For 17 crystals of three elements, the maximum zone-centre phonon frequencies without LO shift were calculated with LDA using GPAW, and the results are collected in the following table. The mean atomic mass is not a result of the calculations. It follows directly from the chemical formula.

```
crystal	structure	max. phonon at Γ, no LO shift (cm⁻¹)	mean atomic mass (u)
Hg2SeS	P-4m2	237.6	128.1
KPbSb	P4/nmm	115.2	122.7
GaIn2Sb3	Imm2	212.5	110.8
HgSnS2	P-4m2	246.1	95.9
KScTe2	R-3m	243.1	84.8
In2AsP	P-4m2	305.9	83.9
Na3BiSe4	I-43m	210.9	74.2
NaSnAs	P6_3mc	225.2	72.2
BaMoO3	cubic perovskite	553.1	56.3
NaInS2	R-3m	291.8	50.5
LiAgS	half-Heusler	278.3	49.0
CrMoS4	P-6m2	510.4	46.0
LiInO2	R-3m	831.5	38.4
NbGaO4	P2/c	830.8	37.8
NaCaP	P-62m	301.0	31.3
KLiS	P4/nmm	421.9	26.0
MgTiO3	P4mm	797.7	24.0
```

Of all the entries, KPbSb shows the lowest maximum zone-centre phonon frequency without LO shift and LiInO2 the highest, with values of 115.2 cm⁻¹ and 831.5 cm⁻¹ respectively. A higher maximum zone-centre phonon frequency without LO shift usually goes together with a lower mean atomic mass in this table. A case that does not fit is that of BaMoO3 and NaCaP. The maximum zone-centre phonon frequency without LO shift is 553.1 cm⁻¹ for BaMoO3 and 301.0 cm⁻¹ for NaCaP, and the mean atomic mass is 56.3 u and 31.3 u, so the crystal with the higher maximum zone-centre phonon frequency without LO shift here has the higher mean atomic mass. Little separates In2AsP and NaCaP in maximum zone-centre phonon frequency without LO shift (305.9 cm⁻¹ and 301.0 cm⁻¹), but their mean atomic mass clearly differs, at 83.9 u and 31.3 u respectively.